Calculations with PBE in VASP supply the band gap, elastic constant C44 and lattice parameter a of 6 crystals of space group Fm-3m that contain hydrogen, which the following table sets side by side. The mean atomic mass does not come from the calculations. It follows directly from the chemical formula.

| crystal | band gap (eV) | C44 (GPa) | mean atomic mass (u) | a (Å) |
|---|---|---|---|---|
| Ca2FeH6 | 1.419 | 38.5 | 15.8 | 7.023 |
| Ca2OsH6 | 2.664 | 37.0 | 30.7 | 7.240 |
| Ca2RuH6 | 2.408 | 36.5 | 20.8 | 7.218 |
| Cs2KScH6 | 2.844 | 12.1 | 35.6 | 9.395 |
| Rb2KScH6 | 2.950 | 10.6 | 26.1 | 9.194 |
| FePb2H6 | 0.836 | 2.9 | 52.9 | 7.406 |

Ca2FeH6 has the highest elastic constant C44 in the table, 38.5 GPa, while FePb2H6 has the lowest, 2.9 GPa. The table shows an opposing tendency: a larger lattice parameter a usually goes with a lower elastic constant C44. With a lattice parameter a of 9.395 Å, Cs2KScH6 outranks FePb2H6 at 7.406 Å. Its elastic constant C44, however, comes out higher: 12.1 GPa for Cs2KScH6 against 2.9 GPa for FePb2H6.